The table below lists the maximum shift of a host atom and density of states near the Fermi level of 12 point defects in crystals that contain zirconium, all calculated with r2SCAN in the unnamed code.

| crystal | crystal structure | defect | max. shift of a host atom (Å) | DOS within 0.4 eV of the Fermi level (states/eV per atom) |
|---|---|---|---|---|
| Zr2HfTiSi4 | Pm | Si vacancy (site 1 of 4), cell of 31 atoms | 0.118 | 0.442 |
| ZrHfCN | P4/mmm | Zr vacancy, cell of 31 atoms | 0.090 | 0.203 |
| ZrTi4N5 | R-3m | N interstitial, cell of 41 atoms | 0.651 | 0.373 |
| ZrNbN2 | P-6m2 | Zr-on-Nb antisite, cell of 36 atoms | 0.045 | 0.368 |
| ZrAl2Ga | I4/mmm | Ga-on-Al antisite, cell of 36 atoms | 0.061 | 0.303 |
| ZrTi3Si8 | Amm2 | Si vacancy (next to 2 Si, 4 Ti and 2 Zr), cell of 35 atoms | 0.510 | 0.285 |
| Zr2PtIr3Si4 | P-4m2 | Ir-on-Zr antisite, cell of 40 atoms | 0.148 | 0.384 |
| Zr5C3N2 | R-3m | Zr vacancy (site 2 of 3), cell of 39 atoms | 0.131 | 0.157 |
| ZrHfTi2N2 | Cmmm | Zr vacancy, cell of 23 atoms | 0.093 | 0.553 |
| ZrTiSi2 | Pmc2_1 | Ti-on-Zr antisite, cell of 32 atoms | 0.074 | 0.358 |
| Zr3CN | R-3 | C-on-N antisite, cell of 30 atoms | 0.028 | 0.587 |
| ZrTiSi4 | Amm2 | Si vacancy (site 3 of 4), cell of 29 atoms | 0.061 | 0.283 |

The density of states near the Fermi level ranges from 0.157 states/eV per atom for the Zr vacancy in Zr5C3N2 up to 0.587 states/eV per atom for the C-on-N antisite in Zr3CN. No clear connection between the density of states near the Fermi level and the maximum shift of a host atom can be read from these values.